Computed mean nearest-neighbour distance and density for crystals that contain lead

Using PBE in GPAW, we calculated the mean nearest-neighbour distance and density of 14 crystals that contain lead, and the results are collected in the table below. The figure for mean atomic mass is no product of the calculations: the formula fixes it.

```
crystal,mean atomic mass (u),mean nearest-neighbour distance (Å),density (g/cm³)
Ge2Pb (P-3m1),117,2.578,6.494
SrZrTiPbO6 (F-43m),53,2.165,6.572
Ge2Pb5C (Pm),149,2.540,8.603
Ba2ZrPbO6 (P4/mmm),67,2.289,7.119
MoPbO3 (cubic perovskite),70,2.175,8.991
SnPb3 (R3m),185,2.981,7.371
SnPb (I-4m2),163,3.158,8.829
CaPbF4 (R-3m),54,2.426,5.608
Cd2CuAuPb2 (F222),150,2.906,10.759
SiPbC2 (P-4m2),65,2.026,7.647
HgPb2Se3 (Immm),142,2.962,8.385
PbH2 (fluorite),70,2.443,7.737
GePb2C (R3m),125,2.444,7.993
AgPb2 (P6/mmm),174,3.182,10.364
```

AgPb2 has the largest mean nearest-neighbour distance in the table, 3.182 Å, and SiPbC2 the smallest mean nearest-neighbour distance, 2.026 Å. As a loose trend, the mean nearest-neighbour distance is larger in those crystals whose mean atomic mass is higher. The comparison of MoPbO3 with CaPbF4 goes against the trend. With 70 u to 54 u, MoPbO3 has the higher mean atomic mass, but with 2.175 Å to 2.426 Å, its mean nearest-neighbour distance is the smaller of the two.